The table lists the surface energy and band gap of 11 films that contain indium, calculated with PBEsol in VASP.

```json
[
  {"crystal": "In3AsPN(100)", "crystal structure": "Imm2", "film": "8.0 Å", "surface energy (J/m²)": 0.6, "band gap (eV)": 0.0},
  {"crystal": "Ga2InP3(11-20)", "crystal structure": "P3m1", "film": "5.9 Å", "surface energy (J/m²)": 0.8, "band gap (eV)": 0.4},
  {"crystal": "AlGaInSb3(010)", "crystal structure": "Cm", "film": "13.3 Å", "surface energy (J/m²)": 0.5, "band gap (eV)": 0.6},
  {"crystal": "InBSb2(11-20)", "crystal structure": "P3m1", "film": "4.0 Å", "surface energy (J/m²)": 0.3, "band gap (eV)": 0.6},
  {"crystal": "AlIn4Sb5(11-20)", "crystal structure": "R3m", "film": "9.1 Å", "surface energy (J/m²)": 0.5, "band gap (eV)": 0.7},
  {"crystal": "InAgGe2O6(11-20)", "crystal structure": "R-3", "film": "5.2 Å", "surface energy (J/m²)": 0.5, "band gap (eV)": 0.9},
  {"crystal": "LiInO2(110)", "crystal structure": "I4_1/amd", "film": "4.6 Å", "surface energy (J/m²)": 1.6, "band gap (eV)": 1.1},
  {"crystal": "InBAs2(11-20)", "crystal structure": "R3m", "film": "3.8 Å", "surface energy (J/m²)": 0.2, "band gap (eV)": 1.1},
  {"crystal": "AlGaIn3P5(010)", "crystal structure": "Cm", "film": "8.1 Å", "surface energy (J/m²)": 0.8, "band gap (eV)": 1.2},
  {"crystal": "AlGaIn2As3P(010)", "crystal structure": "Cm", "film": "4.1 Å", "surface energy (J/m²)": 0.5, "band gap (eV)": 1.6},
  {"crystal": "Al2GaIn2P5(010)", "crystal structure": "Cm", "film": "4.0 Å", "surface energy (J/m²)": 0.7, "band gap (eV)": 1.9}
]
```

The surface energy gives no useful indication of the band gap here. The surface energy ranges from 0.2 J/m² for InBAs2(11-20) up to 1.6 J/m² for LiInO2(110).